Data memo: elastic constant C12 and mean nearest-neighbour distance of crystals with the half-Heusler structure

Calculations with PBEsol in the unnamed plane-wave code gave the elastic constant C12 and mean nearest-neighbour distance shown below for 18 crystals with the half-Heusler structure. The mean atomic mass is given for reference. It comes from the formula, not from the calculations.

| crystal | C12 (GPa) | mean atomic mass (u) | mean nearest-neighbour distance (Å) |
|---|---|---|---|
| HfRhP | 152.69 | 104 | 2.5542 |
| CuAgSn | 78.76 | 97 | 2.6306 |
| ScAuSn | 77.15 | 120 | 2.7801 |
| PtIrSi | 147.25 | 138 | 2.4341 |
| TiAlCu | 79.32 | 46 | 2.4889 |
| VPtSi | 137.99 | 91 | 2.4596 |
| ZnGaAu | 93.09 | 111 | 2.6063 |
| YPdBi | 61.23 | 135 | 2.8689 |
| MgCuBi | 46.54 | 99 | 2.7434 |
| ScPtSb | 93.11 | 121 | 2.7331 |
| RuWSi | 201.54 | 104 | 2.4986 |
| PtRhSi | 134.38 | 109 | 2.4255 |
| VRuSi | 179.05 | 60 | 2.4497 |
| YPtGe | 82.33 | 119 | 2.7578 |
| HfNF | 104.40 | 70 | 2.2197 |
| TiNiSi | 111.91 | 45 | 2.3889 |
| ScAuGe | 89.93 | 105 | 2.6827 |
| LuPtBi | 74.81 | 193 | 2.8490 |

As a rule, the mean nearest-neighbour distance is smaller for the crystals whose elastic constant C12 is higher. One exception is RuWSi against HfNF: RuWSi has the higher elastic constant C12 (201.54 GPa against 104.40 GPa), yet its mean nearest-neighbour distance is larger (2.4986 Å against 2.2197 Å). Mean elastic constant C12: 152.02 GPa for the 6 crystals that contain silicon, 86.11 GPa for the rest. The elastic constant C12 is highest for RuWSi, at 201.54 GPa, and lowest for MgCuBi, at 46.54 GPa.